## Maximum shift of a host atom, outward shift of the neighbours and defect formation energy for a set of germanium vacancies

This table gathers calculated values of maximum shift of a host atom, outward shift of the neighbours and defect formation energy for 16 germanium vacancies. The calculations used MACE-MPA-0 and were run in MACE.

```
crystal      crystal structure                                                                             defect  max. shift of a host atom (Å)  mean outward shift of neighbours (Å)  defect formation energy (eV)
Ge                       Pm-3m                                                       Ge vacancy, cell of 31 atoms                            0.2                                  0.18                           0.6
Si7Ge                       Cm                                                       Ge vacancy, cell of 31 atoms                            0.7                                  0.17                           2.9
Si3GeO8                   P2/m                                                       Ge vacancy, cell of 47 atoms                            0.1                                  0.06                           9.9
IrGeP                   Pmn2_1                                                       Ge vacancy, cell of 23 atoms                            0.1                                  0.02                           2.3
PdGe                      Pnma                                                       Ge vacancy, cell of 31 atoms                            0.1                                  0.01                           1.3
HfGe2                     Cmcm                                         Ge vacancy (8-fold site), cell of 29 atoms                            0.2                                 -0.05                           1.1
GeBi2Te2Se2                  –                                                Ge vacancy, sheet, cell of 27 atoms                            0.2                                 -0.09                           1.0
Zr3Ag4Ge2                P-62m                                                       Ge vacancy, cell of 26 atoms                            0.3                                 -0.10                           2.5
Si5Ge7                      Cm                                         Ge vacancy (site 2 of 7), cell of 23 atoms                            0.4                                 -0.23                           2.5
SiGe                      P3m1                                         Ge vacancy (site 1 of 6), cell of 35 atoms                            0.3                                 -0.25                           2.8
Ge5Sn                     P3m1                                         Ge vacancy (site 4 of 5), cell of 23 atoms                            0.5                                 -0.30                           1.8
SiGe6                     R-3m                                         Ge vacancy (site 2 of 6), cell of 55 atoms                            0.5                                 -0.34                           1.7
SiGe2Sn                   P3m1                               Ge vacancy (next to 1 Si and 3 Sn), cell of 31 atoms                            0.4                                 -0.42                           0.8
Si3Ge5                    P3m1                                         Ge vacancy (site 1 of 5), cell of 31 atoms                            2.1                                 -0.61                           2.2
Si4Ge3C                  P-42m  Ge vacancy (site 2 of 2), −3% biaxial strain in the (001) plane, cell of 31 atoms                            0.7                                 -0.61                           0.6
Si2Ge                     P3m1                                        Ge vacancy (next to 4 Si), cell of 35 atoms                            2.3                                 -0.62                           1.6
```

The outward shift of the neighbours does not follow the defect formation energy in any obvious way here.

The defects carry no charge, and their energies are taken relative to the pure elements as the source and sink of atoms.